Calculations with LDA in the unnamed code gave the maximum shift of a host atom and defect formation energy of the 11 oxygen interstitials in crystals that contain oxygen in this table.

| crystal | crystal structure | defect | max. shift of a host atom (Å) | defect formation energy (eV) |
|---|---|---|---|---|
| LiNbO2 | P6_3/mmc | O interstitial, cell of 33 atoms | 0.22 | 1.3 |
| Ba2IrO4 | I4/mmm | O interstitial, cell of 36 atoms | 0.31 | 0.6 |
| K2TaNbO6 | P4/mmm | O interstitial, cell of 31 atoms | 0.31 | 4.4 |
| TiVO4 | Cmmm | O interstitial, cell of 25 atoms | 0.43 | 0.5 |
| Ti2NbVO8 | Cmm2 | O interstitial, cell of 25 atoms | 0.44 | -0.6 |
| BaTiO3 | Amm2 | O interstitial, +2.4% biaxial strain in the (001) plane, cell of 31 atoms | 0.63 | 1.4 |
| ZnBe5O6 | Cm | O interstitial, cell of 37 atoms | 0.66 | 1.8 |
| CoO | R-3m | O interstitial, cell of 29 atoms | 0.70 | 0.7 |
| Li2SiO3 | Cmc2_1 | O interstitial, cell of 49 atoms | 0.71 | 1.6 |
| SiO2 | P3_221 | O interstitial, cell of 28 atoms | 0.89 | 1.8 |
| YInCdO4 | R3m | O interstitial, cell of 29 atoms | 1.83 | 0.1 |

The largest maximum shift of a host atom belongs to the O interstitial in YInCdO4, at 1.83 Å, and the smallest maximum shift of a host atom to the O interstitial in LiNbO2, at 0.22 Å. The maximum shift of a host atom gives no clear guide to the defect formation energy here. Those that contain niobium, 3 in all, average 0.32 Å in maximum shift of a host atom. The remaining crystals average 0.77 Å.

The defects are neutral, and their energies are for atoms exchanged with the pure elements.